# Calculated Young's modulus and lattice parameter a of crystals of space group Pm-3m that contain sulfur

The table lists the Young's modulus and lattice parameter a of 7 crystals of space group Pm-3m that contain sulfur. All values were calculated with PBEsol in the unnamed plane-wave code.

```
crystal  Young's modulus (GPa)  a (Å)
Sr4Te3S                   59.4   6.47
Sr4TeS3                   74.1   6.16
CaSn3S4                   82.0   5.72
Sn3PbS4                   82.5   5.78
La4Se3S                   97.8   5.97
Cd4S3O                   103.0   5.25
Cd4SO3                   122.4   4.89
```

Of all entries, Cd4SO3 shows the highest Young's modulus, 122.4 GPa. At the other end is Sr4Te3S, with 59.4 GPa. In most cases, where the lattice parameter a is larger, the Young's modulus is lower. La4Se3S goes against this. Its lattice parameter a is larger than that of CaSn3S4 (5.97 Å against 5.72 Å). Yet its Young's modulus is higher (97.8 GPa against 82.0 GPa).